The band gap, mean nearest-neighbour distance and density of crystals of space group R3 from calculation

All values in the table were calculated with r2SCAN in the unnamed plane-wave code and give the band gap, mean nearest-neighbour distance and density of 11 crystals of space group R3.

```
crystal	band gap (eV)	mean nearest-neighbour distance (Å)	density (g/cm³)
ScAl3O6	5.7	1.883	4.0
LuScAlGaO6	5.4	1.948	6.6
ScGa3O6	4.1	1.940	5.7
ScIn3O6	2.8	2.104	6.5
Zn4SiGeSn2O12	2.5	1.898	6.5
Fe8Si7Ge	0.3	2.266	6.9
Ti2MnFeO6	0.3	1.913	4.8
CrW3Mo2N6	0.0	2.122	12.5
Ni4Si3Sn	0.0	2.349	7.3
Pd4TeSe7	0.0	2.493	7.3
ZnCuSn2O6	0.0	2.035	6.8
```

Of all entries, Pd4TeSe7 has the largest mean nearest-neighbour distance and ScAl3O6 the smallest mean nearest-neighbour distance, with 2.493 Å and 1.883 Å. The crystals with a higher density mostly also have a larger mean nearest-neighbour distance.

Against this tendency, LuScAlGaO6 has a higher density than ScIn3O6 (6.6 g/cm³ and 6.5 g/cm³) and still a smaller mean nearest-neighbour distance (1.948 Å and 2.104 Å). Going down the group in ScAl3O6 1.883 Å, ScGa3O6 1.940 Å, ScIn3O6 2.104 Å, with only one element replaced, the mean nearest-neighbour distance increases throughout.